For 7 crystals of space group P-3m1 that contain chlorine, the minimum direct gap and refractive index given here were computed at the PBEsol level using Quantum ESPRESSO 7.5.

| crystal | minimum direct gap (eV) | long-wavelength refractive index |
|---|---|---|
| K2NaCl3 | 5.01 | 1.569 |
| Cs3BrCl2 | 4.56 | 1.599 |
| Cs3As2Cl9 | 2.40 | 1.975 |
| Rb3BrCl2 | 4.43 | 1.569 |
| Na3BrCl2 | 4.17 | 1.646 |
| K3BrCl2 | 4.53 | 1.570 |
| Li6NCl3 | 2.16 | 1.887 |

No consistent direction of the refractive index is seen down the group: Na3BrCl2 1.646, K3BrCl2 1.570, Rb3BrCl2 1.569, Cs3BrCl2 1.599. Taken as a whole, the entries with a higher refractive index show a smaller minimum direct gap in most cases. The trend does not hold for Cs3BrCl2 and Rb3BrCl2. Although the refractive index of Cs3BrCl2 is higher (1.599 compared with 1.569), its minimum direct gap of 4.56 eV is larger than the 4.43 eV of Rb3BrCl2. Splitting the table by whether the crystals contain bromine gives mean refractive indices of 1.596 for those 4 and 1.810 for the rest.